**Results for films that contain nitrogen: electron affinity, ionisation energy and band gap**

In SIESTA, we ran vdW-DF2 calculations on 8 films that contain nitrogen. The table holds the resulting electron affinity, ionisation energy and band gap. For the structure relaxation, PBE was used, which is not the method behind the values shown here.

| crystal | crystal structure | film | electron affinity (eV) | ionisation energy (eV) | band gap (eV) |
|---|---|---|---|---|---|
| ZnGeN2(11-20) | R3m | 4.8 Å | 5.37 | 5.866 | 0.494 |
| ScInN2(010) | C2/m | 6.5 Å | 4.18 | 4.541 | 0.359 |
| BN(10-10) | wurtzite | 8.8 Å | 2.70 | 6.704 | 4.005 |
| Ga2PN(11-20) | P3m1 | 3.6 Å | 3.35 | 5.528 | 2.174 |
| MgSnN2(11-20) | P3m1 | 6.9 Å | 4.89 | 5.366 | 0.479 |
| B2PN(11-20) | R3m | 5.8 Å | 4.31 | 5.679 | 1.372 |
| Sc5GaN6(100) | C2/m | 20.3 Å | 3.36 | 3.662 | 0.297 |
| MgSiN2(010) | Pna2_1 | 16.2 Å | 2.57 | 5.641 | 3.069 |

As a tendency, a crystal with a larger band gap also has a higher ionisation energy. Ga2PN(11-20) and ZnGeN2(11-20) go against this tendency. The band gap is 2.174 eV for Ga2PN(11-20) and 0.494 eV for ZnGeN2(11-20), so it is larger for Ga2PN(11-20), but the ionisation energy of Ga2PN(11-20) is lower: 5.528 eV compared with 5.866 eV. The highest ionisation energy in the table belongs to BN(10-10) and the lowest ionisation energy to Sc5GaN6(100).